## Point defects in crystals that contain nitrogen: change in volume per atom, distance to the site's neighbours and density of states near the Fermi level

The values in this table are change in volume per atom, distance to the site's neighbours and density of states near the Fermi level for 11 point defects in crystals that contain nitrogen, calculated in VASP at the LAK level.

| crystal | crystal structure | defect | change in volume (%) | mean distance to neighbours (Å) | DOS within 0.4 eV of the Fermi level (states/eV per atom) |
|---|---|---|---|---|---|
| HfTi4N5 | C2/m | S-doped, cell of 30 atoms | 3.832 | 2.40 | 0.4 |
| CrMoN2 | P6_3/mmc | 25% Ti | -0.436 | 2.13 | 0.6 |
| Hf2Ti3N5 | I4/mmm | 20% O | 0.388 | 2.21 | 0.4 |
| TiN | rock salt | 12.5% Pd | 3.219 | 2.29 | 0.5 |
| ZrHf2C2N | P3m1 | 25% Sn, +2.4% biaxial strain in the (0001) plane | 0.241 | 2.38 | 0.2 |
| TaNbN | P31m | O-doped, cell of 27 atoms | 0.209 | 2.20 | 0.4 |
| Ti3VC2N2 | R3m | 12.5% S | 3.242 | 2.36 | 0.4 |
| ZrWN2 | P-6m2 | As-doped, cell of 32 atoms | 4.810 | 2.50 | 0.4 |
| TiMoN2 | P-6m2 | 25% C, +0.8% biaxial strain in the (0001) plane | 0.182 | 2.17 | 0.4 |
| Hf2TiN3 | Immm | 25% Ta | -1.320 | 2.24 | 0.4 |
| Zr2NbN3 | P-3m1 | O-doped, cell of 24 atoms | 0.249 | 2.39 | 0.4 |

Crystals with a larger distance to the site's neighbours tend to have a larger change in volume per atom as well, though this is a tendency rather than a strict rule. An example that does not fit is ZrHf2C2N with 25% Sn against Hf2Ti3N5 with 20% O: 2.38 Å against 2.21 Å in distance to the site's neighbours, but 0.241 % against 0.388 % in change in volume per atom, so the change in volume per atom of ZrHf2C2N with 25% Sn is smaller.